The values in this table were calculated, not taken from elsewhere: volume per atom and formation energy for 13 crystals of space group Cm, from PET-OMat-S+D3(BJ) runs in UPET. The mean atomic mass did not need a calculation and simply followed from the chemical formula.

| crystal | mean atomic mass (u) | volume per atom (Å³) | formation energy (eV/atom) |
|---|---|---|---|
| YSc2Al3N6 | 28.7 | 10.477 | -1.534 |
| ScAlIn2N4 | 44.7 | 13.926 | -0.786 |
| AlGa4P5 | 46.1 | 20.190 | -0.439 |
| HfSiGeN4 | 47.9 | 10.739 | -0.831 |
| Ga2SeS | 62.6 | 22.985 | -0.635 |
| GaIn7S8 | 70.6 | 25.389 | -0.608 |
| AlGaIn3As5 | 81.6 | 26.119 | -0.230 |
| PtSn2Se4S2 | 90.3 | 22.551 | -0.430 |
| Sb4TeSe5 | 100.9 | 27.396 | -0.259 |
| In6Te2Se3S | 101.1 | 30.909 | -0.431 |
| Ga4BiSb3 | 106.6 | 29.635 | -0.031 |
| BiSb3Te5Se | 129.1 | 31.274 | -0.169 |
| InBi2SbTe6 | 142.0 | 32.355 | -0.201 |

- Crystals with a higher formation energy mostly had a higher mean atomic mass as well.
- AlGaIn3As5 and In6Te2Se3S did not fit this. The formation energy of AlGaIn3As5 was higher (-0.230 eV/atom against -0.431 eV/atom), but its mean atomic mass was lower, 81.6 u against 101.1 u.
- I found a further exception in AlGa4P5 compared with Ga2SeS. The formation energy of AlGa4P5 was higher (-0.439 eV/atom vs. -0.635 eV/atom), but the mean atomic mass of AlGa4P5 was lower (46.1 u vs. 62.6 u).
- The formation energy ranged from -1.534 eV/atom for YSc2Al3N6 up to -0.031 eV/atom for Ga4BiSb3.
- Similar formation energy did not mean similar mean atomic mass here: AlGa4P5 and In6Te2Se3S had -0.439 eV/atom and -0.431 eV/atom, but 46.1 u and 101.1 u.

Some of these crystals exist only on paper, and calculations like these did not tell whether all of them can be made.